We calculated the gap between filled and empty levels and maximum atomic spin moment of 9 nitrogen-doped crystals. The method was PBE. The program was SIESTA 5.4.2. The results are collected in the table below. The crystal structures were relaxed before these calculations. This was done with another method, r2SCAN.

```
crystal    crystal structure                     defect  gap between filled and empty levels (eV)  max. spin moment of an atom (μB)
In2O3                   Pbcn  N-doped, cell of 40 atoms                                      0.59                             0.678
ZnAlInSe4                I-4  N-doped, cell of 35 atoms                                      0.13                             0.693
MnIn2O4               spinel  N-doped, cell of 28 atoms                                      0.03                             4.502
NaLiNb2O6                 R3  N-doped, cell of 40 atoms                                      0.41                             0.754
ScAlIn2O6              P-6m2  N-doped, cell of 30 atoms                                      1.46                             0.701
Ga2O3                   C2/m  N-doped, cell of 30 atoms                                      1.33                             0.748
Zn2CdO3               P6_3mc  N-doped, cell of 36 atoms                                      0.00                             0.632
TiO2                P4_2/mnm  N-doped, cell of 24 atoms                                      0.65                             0.643
Zr2HfTiO8              I-42m  N-doped, cell of 24 atoms                                      0.38                             0.549
```

The maximum atomic spin moment is largest for N-doped MnIn2O4. Its value is 4.502 μB. The maximum atomic spin moment is smallest for N-doped Zr2HfTiO8. Its value is 0.549 μB. We looked for a connection between the gap between filled and empty levels and the maximum atomic spin moment. In this table, none is clearly visible.